## Overview of substitution energy and distance to the site's neighbours in indium-doped crystals that contain selenium

This page collects the substitution energy and distance to the site's neighbours of 6 indium-doped crystals that contain selenium, as calculated with LDA in CP2K 2026.2.

```
crystal	crystal structure	defect	substitution energy (eV)	mean distance to neighbours (Å)
SnSeS	I4_1md	In-doped, cell of 24 atoms	0.33	2.6709
MoSeS	P3m1	In-doped, cell of 36 atoms	4.39	2.7031
CdHgTeSe	R3m	In-doped, cell of 28 atoms	0.55	2.7434
Ge3TeSeS	P3m1	In-doped, cell of 24 atoms	-0.25	2.8369
SnTeSe	–	In-doped, sheet, cell of 24 atoms	-0.21	2.8382
Bi4Se3	R-3m	In-doped, cell of 28 atoms	-0.23	2.8450
```

The distance to the site's neighbours and the substitution energy run roughly against each other in this table, in that a larger distance to the site's neighbours usually comes with a lower substitution energy. This does not hold for In-doped MoSeS and In-doped SnSeS. The distance to the site's neighbours of In-doped MoSeS is larger (2.7031 Å against 2.6709 Å), but its substitution energy of 4.39 eV is higher than the 0.33 eV of In-doped SnSeS. The distance to the site's neighbours is largest for In-doped Bi4Se3 and smallest for In-doped SnSeS, at 2.8450 Å and 2.6709 Å respectively.

The defects are neutral, and their energies are for atoms exchanged with the pure elements.